## Density of states near the Fermi level and maximum shift of a host atom of point defects in crystals that contain silicon

The table below lists the density of states near the Fermi level and maximum shift of a host atom of 7 point defects in crystals that contain silicon, all calculated with PBEsol in the unnamed code.

| crystal | crystal structure | defect | DOS within 0.4 eV of the Fermi level (states/eV per atom) | max. shift of a host atom (Å) |
|---|---|---|---|---|
| ThCr2Si2 | I4/mmm | Cr interstitial, cell of 26 atoms | 0.83 | 1.1 |
| Ba4Mg2In2Si3Ge | Fmm2 | Mg interstitial, cell of 25 atoms | 0.37 | 0.6 |
| LaPt2Si2 | I4/mmm | Si interstitial, cell of 26 atoms | 0.54 | 0.5 |
| ZrSi | Pnma | Si interstitial, cell of 33 atoms | 0.36 | 0.3 |
| CoNi3Si8 | Cmmm | Si interstitial, cell of 25 atoms | 0.29 | 0.3 |
| ZrTi3Si8 | Amm2 | Si vacancy (next to 6 Si, 4 Ti and 2 Zr), cell of 35 atoms | 0.31 | 0.2 |
| Ni3IrSi4 | Pm | Ir-on-Ni antisite (site 2 of 3), cell of 32 atoms | 0.28 | 0.1 |

The density of states near the Fermi level and the maximum shift of a host atom mostly go up together in this table: a higher density of states near the Fermi level usually comes with a larger maximum shift of a host atom. Not every crystal fits, though. The Si interstitial in LaPt2Si2 has a higher density of states near the Fermi level than the Mg interstitial in Ba4Mg2In2Si3Ge (0.54 states/eV per atom against 0.37 states/eV per atom), yet a smaller maximum shift of a host atom (0.5 Å against 0.6 Å).